Runs in the unnamed code with r2SCAN gave the ionisation energy and electron affinity of the 11 films that contain bismuth listed in the table. Geometry: relaxed with PBEsol prior to the calculations recorded here.

| crystal | crystal structure | film | ionisation energy (eV) | electron affinity (eV) |
|---|---|---|---|---|
| In5Bi2P3(100) | I-4m2 | 8.8 Å | 4.45 | 4.059 |
| In2Ag3BiO6(010) | C2/m | 5.1 Å | 4.91 | 3.513 |
| Ca4Bi2O(100) | I4/mmm | 9.4 Å | 3.08 | 2.698 |
| AlBiO3(11-20) | R3c | 8.0 Å | 5.87 | 3.349 |
| Bi2Se3(010) | Pnma | 8.2 Å | 5.71 | 4.158 |
| CuBiTeO(100) | P4/nmm | 4.0 Å | 3.71 | 3.636 |
| Bi2SeO2(100) | I4/mmm | 7.7 Å | 4.99 | 3.272 |
| GeBi2Te2Se2(10-11) | R-3m | 10.7 Å | 4.61 | 4.579 |
| Ga2In2BiP3(010) | Cm | 10.2 Å | 4.86 | 3.955 |
| Ge2BiSbTe5(010) | Cm | 6.1 Å | 4.51 | 3.760 |
| CuBiS2(100) | Pnma | 15.4 Å | 4.53 | 4.170 |

Across these crystals, the ionisation energy showed no clear dependence on the electron affinity. The electron affinity ranged from 2.698 eV for Ca4Bi2O(100) up to 4.579 eV for GeBi2Te2Se2(10-11).